Below are 11 crystals that contain nitrogen. Their volume per atom and density come from PBE calculations carried out in VASP.

```
crystal	structure	volume per atom (Å³)	density (g/cm³)
GaIn3SbN	Cmmm	29.61	5.1
La3RuN4	P4mm	21.81	5.5
Ge2N	I4_1/amd	14.34	6.1
Ga4PN3	Pm	13.79	5.3
GaInN2	I-42d	13.76	6.4
Hf2AlN3	P6_3mc	13.54	8.7
Mo3N2	Pm-3m	13.15	8.0
Be4InN	P4/mmm	10.99	4.2
MnRuN2	P-3m1	9.11	8.4
AlN	NiAs type	8.61	4.0
AlN	R-3m	8.43	4.0
```

Knowing the density of a crystal in this table says little about its volume per atom. Density is the mean atomic mass divided by the volume per atom. With mass in u and volume in Å³, multiplying by 1.6605 gives g/cm³. Densities calculated with PBE are usually slightly too low, because the volumes are slightly too large.